## Results for crystals of space group P3m1: elastic constant C11, elastic constant C44 and band gap

Each of the 12 crystals of space group P3m1 in the table was calculated with LDA in CP2K 2026.2, and the rows give the resulting elastic constant C11, elastic constant C44 and band gap.

| crystal | C11 (GPa) | C44 (GPa) | band gap (eV) |
|---|---|---|---|
| Mg2ZnCdO4 | 172 | 30.6 | 0.84 |
| In4TeSeS2 | 70 | 11.6 | 0.00 |
| GaInSbAs | 101 | 23.9 | 0.00 |
| Al2GaAs3 | 141 | 38.6 | 1.14 |
| InBAsN | 236 | 44.1 | 0.00 |
| Al2GaBiAs2 | 113 | 30.6 | 0.00 |
| Si3Sn | 146 | 39.9 | 0.00 |
| TiSnSe4 | 119 | 6.4 | 0.00 |
| AlInSbAs | 100 | 23.1 | 0.00 |
| Ga4TeSeS2 | 103 | 11.0 | 0.28 |
| Sn4Se3S5 | 129 | 12.1 | 0.15 |
| In4TeSe2S | 68 | 9.2 | 0.17 |

Of all crystals in the table, InBAsN has the highest elastic constant C44, at 44.1 GPa, and TiSnSe4 the lowest, at 6.4 GPa. Crystals with a higher elastic constant C11 tend to have a higher elastic constant C44 as well. TiSnSe4 and AlInSbAs go against this tendency: TiSnSe4 has the higher elastic constant C11 (119 GPa against 100 GPa), yet its elastic constant C44 is lower, 6.4 GPa against 23.1 GPa. The 5 crystals that contain selenium have a mean elastic constant C44 of 10.1 GPa, the others one of 33.0 GPa.